### The electronic permittivity, minimum direct gap and birefringence of crystals that contain indium

Here we collect 11 crystals that contain indium and list their electronic permittivity, minimum direct gap and birefringence. All values were calculated with PBE, using Quantum ESPRESSO 7.5.

```
crystal     structure  electronic relative permittivity  minimum direct gap (eV)  birefringence, extraordinary less ordinary index
YScInN3          P3m1                             9.346                      2.1                                            −0.064
Al5InN6           R32                             5.226                      2.1                                             0.173
AlInO3            R3c                             4.252                      2.3                                            −0.066
InPS4             I-4                             5.395                      2.4                                             0.084
AlInO3       P6_3/mmc                             3.977                      2.5                                            −0.055
ScAl2InN4         I-4                             6.007                      2.7                                            −0.056
Cs2NaInCl6      Fm-3m                             2.824                      3.0                                             0.000
InBO3            R-3c                             3.704                      3.1                                            −0.135
InB3N4          P-43m                             5.633                      3.4                                             0.000
InF3        ReO3 type                             2.138                      4.1                                             0.000
CaLiInF6        P-31c                             2.192                      5.5                                            −0.017
```

Sorting the table by birefringence does not put the electronic permittivity in any recognisable order. If we sort the table by birefringence, Al5InN6 comes out on top with 0.173 and InBO3 at the bottom with -0.135.